Maximum shift of a host atom and defect formation energy of titanium vacancies

Calculated values of the maximum shift of a host atom and defect formation energy are reported for 16 titanium vacancies. All calculations were performed with VASP at the r2SCAN level.

```
crystal	crystal structure	defect	max. shift of a host atom (Å)	defect formation energy (eV)
TiMoN2	Pmm2	Ti vacancy, cell of 31 atoms	0.16	5.322
Hf2TiC3	P-3m1	Ti vacancy, cell of 23 atoms	0.09	9.552
TiNbB4	P6/mmm	Ti vacancy, cell of 23 atoms	0.03	3.946
Ti3IrSi4	Pm	Ti vacancy (site 2 of 3), cell of 31 atoms	0.16	1.560
TiNbAlC	P-3m1	Ti vacancy, cell of 31 atoms	0.09	5.921
Ti2Ga2PtRh	P-6m2	Ti vacancy, cell of 35 atoms	0.20	2.324
Ti8CN3	P-4m2	Ti vacancy (site 1 of 4), cell of 23 atoms	0.15	3.855
TiCoSb	half-Heusler	Ti vacancy, cell of 23 atoms	0.02	3.687
Ti3Al8Mo	Amm2	Ti vacancy (site 3 of 3), cell of 35 atoms	0.08	1.679
TiNbC2	P4/mmm	Ti vacancy, cell of 31 atoms	0.09	6.588
TiC	P6_3/mmc	Ti vacancy, cell of 31 atoms	0.12	7.266
Ti3CN2	P-3m1	Ti vacancy (next to 3 C and 3 N), cell of 23 atoms	0.10	5.314
Ti5NbRu6	I4/mmm	Ti vacancy (site 2 of 3), cell of 23 atoms	0.12	3.533
Ti2C	Fd-3m	Ti vacancy, cell of 23 atoms	0.08	4.992
ZrTiN2	R-3m	Ti vacancy, cell of 27 atoms	0.13	2.793
Ti8N5	P-4m2	Ti vacancy (site 3 of 4), cell of 25 atoms	0.09	4.174
```

A clear connection between defect formation energy and maximum shift of a host atom cannot be established from these data. The upper end of the maximum shift of a host atom range is occupied by the Ti vacancy in Ti2Ga2PtRh (0.20 Å) and the lower end by the Ti vacancy in TiCoSb (0.02 Å).

The defects considered are neutral, and the pure elements serve as reference for the exchanged atoms in their energies.